### Crystals that contain gold and their volume per atom, longitudinal speed of sound and elastic constant C12

This table covers 8 crystals that contain gold. It shows the volume per atom, longitudinal speed of sound and elastic constant C12 of each. The values were computed with PET-OMat-S, using UPET.

| crystal | structure | volume per atom (Å³) | longitudinal speed of sound (km/s) | C12 (GPa) |
|---|---|---|---|---|
| AlAuTe2 | P3m1 | 31.62 | 3.0 | 49.63 |
| In4CuAu | P4/mmm | 23.25 | 3.1 | 35.02 |
| YAuS2 | P3m1 | 24.66 | 3.3 | 52.65 |
| Cu2Au2SnSb | I4mm | 18.90 | 3.3 | 66.06 |
| NiAuSn | I4/mmm | 17.86 | 3.5 | 71.06 |
| MgAu | CsCl type | 18.04 | 3.5 | 68.50 |
| NiAuSn2 | R3 | 20.39 | 3.5 | 83.24 |
| Co2AuSn | P4/mmm | 14.69 | 4.3 | 78.68 |

The highest elastic constant C12 belongs to NiAuSn2, with 83.24 GPa. The lowest belongs to In4CuAu, with 35.02 GPa. The longitudinal speed of sound mostly grows with the elastic constant C12. A few crystals may break this pattern. Compare AlAuTe2 with In4CuAu. The elastic constant C12 is higher for AlAuTe2, at 49.63 GPa against 35.02 GPa. The longitudinal speed of sound of AlAuTe2, 3.0 km/s, is nevertheless lower than that of In4CuAu, 3.1 km/s. The 4 crystals that contain tin have a mean elastic constant C12 of 74.76 GPa. The remaining crystals average 51.45 GPa.